My calculations with WC in GPAW 26.7.0 gave the band gaps of the 8 crystals that contain thallium shown in the table. All structures were taken from an earlier relaxation with r2SCAN. I did not calculate the mean atomic mass, since it can be worked out from the chemical formula alone.

```
crystal,structure,band gap (eV),mean atomic mass (u)
TlCu4S3,P4/mmm,0.0,69
YTlS2,R-3m,1.4,89
TlCuSeS,P-4,0.0,95
Tl3BiCl6,Fm-3m,1.5,103
GaTlSe2,I4/mcm,0.4,108
Tl2SnBr6,Fm-3m,1.1,112
InTlSb4,P6/mmm,0.0,134
TaTlPt,half-Heusler,1.0,193
```

I could not find any clear relation between the band gap and the mean atomic mass in this table.